The table lists substitution energy and change in volume per atom for 8 point defects in crystals that contain sulfur, calculated with r2SCAN+D3(BJ) in the unnamed code.

```
crystal  crystal structure                      defect  substitution energy (eV)  change in volume (%)
SiS2             CdI2 type  Fe-doped, cell of 27 atoms                       0.9                  -0.4
ZnS                 P6_3mc  Si-doped, cell of 48 atoms                       5.0                   0.5
Y2CS                  R-3m   P-doped, cell of 28 atoms                      -2.3                   2.2
ZrSeS                 C2/m  Br-doped, cell of 36 atoms                       0.1                   0.6
Ta2Se3S               P3m1  Br-doped, cell of 24 atoms                      -0.6                   0.5
WS2               P6_3/mmc  Rh-doped, cell of 24 atoms                       4.0                   0.6
TaS2              P6_3/mmc   O-doped, cell of 24 atoms                      -1.7                  -1.2
ZrSO                P4/nmm  Lu-doped, cell of 24 atoms                       0.7                   1.1
```

Sorting the entries by substitution energy does not bring the change in volume per atom into any clear order. The change in volume per atom is largest for P-doped Y2CS (2.2 %) and smallest for O-doped TaS2 (-1.2 %). Neutral defects only. The reference for exchanged atoms is the pure elements.